Each row gives the calculated density and minimum optical phonon frequency of one of 11 crystals of space group P2/m (PET-OMAD-S, UPET).

| crystal | density (g/cm³) | min. optical phonon at Γ (cm⁻¹) |
|---|---|---|
| Zn3Pt4Sn3 | 12.256 | 44 |
| Zn3Pt4Ge3 | 12.228 | 64 |
| Hf5Nb3N8 | 12.011 | -81 |
| Zn3Pt4Si3 | 11.468 | 68 |
| Zr2TiN3 | 6.840 | 143 |
| Cd8Se5S3 | 6.748 | 30 |
| Li2ScTaTe4 | 6.727 | 35 |
| PtSnS4 | 6.187 | 47 |
| YAl2InN4 | 6.030 | 117 |
| NaScZn4N4 | 5.696 | -58 |
| Al5Cd | 3.973 | 78 |

The highest minimum optical phonon frequency belongs to Zr2TiN3 (143 cm⁻¹), the lowest to Hf5Nb3N8 (-81 cm⁻¹). In this table, density and minimum optical phonon frequency show no clear relation. Zn3Pt4Ge3 and Hf5Nb3N8 almost match in density (12.228 g/cm³ against 12.011 g/cm³). Their minimum optical phonon frequencies, 64 cm⁻¹ and -81 cm⁻¹, do not. Replacing one element by the next in its group lowers the minimum optical phonon frequency each time: Zn3Pt4Si3 68 cm⁻¹, Zn3Pt4Ge3 64 cm⁻¹, Zn3Pt4Sn3 44 cm⁻¹.

In the phonon table, negative values mark imaginary frequencies, and any such value means the structure is unstable in this form.